For 16 films with (100) faces, we calculated the density of states near the Fermi level and work function with PBE+rVV10L, using VASP. The results are collected in the table. Before these calculations, the structures had been relaxed with another method, PBEsol.

```
crystal          crystal structure                     film  DOS within 0.2 eV of the Fermi level (states/eV per atom)  work function (eV)
TiTa3Nb2(100)                    –  10 Å, Ti at the surface                                                      0.966               3.620
NiPdSi2(100)                Pmn2_1                   10.2 Å                                                      0.382               4.772
ZrCuSiP(100)                P4/nmm                    7.1 Å                                                      0.483               4.742
Cu2AuSn(100)                  Ama2                    8.7 Å                                                      0.259               4.563
VPd3(100)                   I4/mmm                    5.7 Å                                                      1.098               4.684
Pd4S(100)                  P-42_1c                    7.7 Å                                                      0.637               4.902
KMg3Hg2Bi3(100)                  –   7 Å, Hg at the surface                                                      0.693               4.359
CuAg2Sn(100)                Pmn2_1                    9.2 Å                                                      0.269               4.488
TiGe2(100)                    Fddd                    5.0 Å                                                      0.735               4.019
VNi4Si2Ge(100)                   –    9 Å, V at the surface                                                      0.668               4.228
HfCoNiSi2(100)               I-4m2                    5.5 Å                                                      0.974               4.657
Fe3NiRu(100)                     –  12 Å, Ru at the surface                                                      1.393               4.809
VIr3(100)                   I4/mmm                    9.5 Å                                                      1.054               5.069
Al5Ga(100)                    C2/m                   18.1 Å                                                      0.441               4.281
Fe4Ni(100)                       –  12 Å, Fe at the surface                                                      1.085               4.240
TaNb(100)                        –  10 Å, Nb at the surface                                                      0.892               3.790
```

Of all crystals in the table, Fe3NiRu(100) has the highest density of states near the Fermi level (1.393 states/eV per atom), and Cu2AuSn(100) has the lowest density of states near the Fermi level (0.259 states/eV per atom). If you sort the crystals by work function, the density of states near the Fermi level column shows no clear pattern. The work function is practically the same for Al5Ga(100) (4.281 eV) and for Fe4Ni(100) (4.240 eV). Even so, the density of states near the Fermi level of Al5Ga(100) is 0.441 states/eV per atom and that of Fe4Ni(100) is 1.085 states/eV per atom.